We calculated the density and volume per atom of 9 crystals that contain molybdenum with r2SCAN, using VASP 6.6.1, and list them in the following table. The mean atomic mass was obtained from the formula of each crystal, not calculated.

```
crystal   structure  mean atomic mass (u)  density (g/cm³)  volume per atom (Å³)
NbMoSiC        P3m1                    57            7.196                 13.21
TiTaMoC3       P3m1                    60            9.450                 10.57
WMoSi4       P4/mmm                    65            8.097                 13.40
MoGe2        P6_222                    80            8.876                 15.04
CoIrMo2        P3m1                   111           12.869                 14.29
Hf3TiMo8      P-4m2                   113           10.579                 17.67
MoSnTe4        P2/m                   121            6.686                 30.01
Nb2W3Mo3       R-3m                   128           13.094                 16.25
Ta3W4Mo          Pm                   172           16.814                 16.96
```

In most cases, the higher the mean atomic mass, the larger the volume per atom. Nb2W3Mo3 runs against this trend: its mean atomic mass is higher than that of Hf3TiMo8 (128 u against 113 u), yet its volume per atom is smaller (16.25 Å³ against 17.67 Å³). The volume per atom is largest for MoSnTe4, at 30.01 Å³, and smallest for TiTaMoC3, at 10.57 Å³.